For 9 films with (11-20) faces, the ionisation energy and electron affinity were calculated at the PBE level using SIESTA. The results are collected in the following table. All structures had been relaxed with PBEsol before these calculations were made.

```
crystal               crystal structure                     film  ionisation energy (eV)  electron affinity (eV)
SiGe(11-20)                        R-3m          7.9 Å, H-capped                   4.562                     3.3
SnGeSiC(11-20)                      R3m                    7.5 Å                   4.396                     4.3
ZrSiC2(11-20)                    P6_3mc                    8.2 Å                   3.416                     2.5
MgTiAu2Ge2(11-20)                   R3m                    6.4 Å                   4.278                     4.2
GaSb(11-20)                    wurtzite                    8.6 Å                   4.644                     3.6
Lu2Tl5Bi3Te10(11-20)                  –  11 Å, Lu at the surface                   4.289                     3.9
MgZnTe2(11-20)                      R3m                    6.6 Å                   5.338                     3.2
ScTlSe2(11-20)                     R-3m                    3.9 Å                   5.393                     3.3
AlAs(11-20)                    wurtzite                   10.0 Å                   5.354                     3.8
```

The ionisation energy is highest for ScTlSe2(11-20) and lowest for ZrSiC2(11-20), at 5.393 eV and 3.416 eV respectively. No clear trend connects the electron affinity with the ionisation energy for these crystals.